**Ionisation energy, electron affinity and minimum direct gap of sheets that contain hydrogen**

Listed below are ionisation energy, electron affinity and minimum direct gap for 9 sheets that contain hydrogen. None of the values is measured, since all come from LDA calculations in SIESTA.

| crystal | form | ionisation energy (eV) | electron affinity (eV) | minimum direct gap (eV) |
|---|---|---|---|---|
| MgB2H8 | single layer | 8.504 | 3.243 | 5.43 |
| MgAl2H8 | 2 layers | 7.584 | 3.521 | 4.40 |
| LiHO | 2 layers | 5.145 | 0.752 | 4.39 |
| CaH2O2 | single layer | 4.952 | 0.736 | 4.22 |
| MgH2O2 | single layer | 4.592 | 0.719 | 3.87 |
| ZnH2O2 | single layer | 3.893 | 1.191 | 2.70 |
| Y2MgH8 | single layer | 6.751 | 4.276 | 2.48 |
| CdH2O2 | single layer | 4.418 | 2.052 | 2.37 |
| Si3H | single layer | 4.749 | 3.955 | 1.35 |

Crystals with a larger minimum direct gap tend to have a higher ionisation energy. ZnH2O2 runs against this tendency when compared with Si3H. Its minimum direct gap is larger, with 2.70 eV as opposed to 1.35 eV. Its ionisation energy, however, is lower, with 3.893 eV as opposed to 4.749 eV. The minimum direct gap ranges from 1.35 eV for Si3H to 5.43 eV for MgB2H8.